Calculated minimum direct gaps of crystals that contain hafnium

We ran rSCAN calculations in GPAW 26.7.0 for 14 crystals that contain hafnium. The table shows the resulting minimum direct gaps. The relaxed structures come from PBE+D3(BJ). The mean atomic mass was not computed. It is taken from each formula.

```
crystal     structure  mean atomic mass (u)  minimum direct gap (eV)
HfS2        CdI2 type                 80.87                     2.13
HfSeS            P3m1                 96.51                     1.86
HfSeS          P6_3mc                 96.51                     1.84
HfSe2       CdI2 type                112.14                     1.68
Hf3SeS5          P3m1                 86.08                     1.62
Hf2Se3S          P3m1                104.33                     1.52
ZrHf2Se2S4       P3m1                 81.60                     1.49
HfSn2S6          C2/m                 67.59                     1.27
ZrHfSe4         P-3m1                 97.60                     1.24
ZrHfTiS6           R3                 56.66                     1.12
HfSnS4           P2/m                 70.91                     1.01
ZrHf3Se4S4         Pm                 89.23                     0.91
Hf2TiSe3S3       P3m1                 81.99                     0.42
ZrHfSe4          C2/m                 97.60                     0.41
```

The mean atomic mass and the minimum direct gap show no clear relation in this table.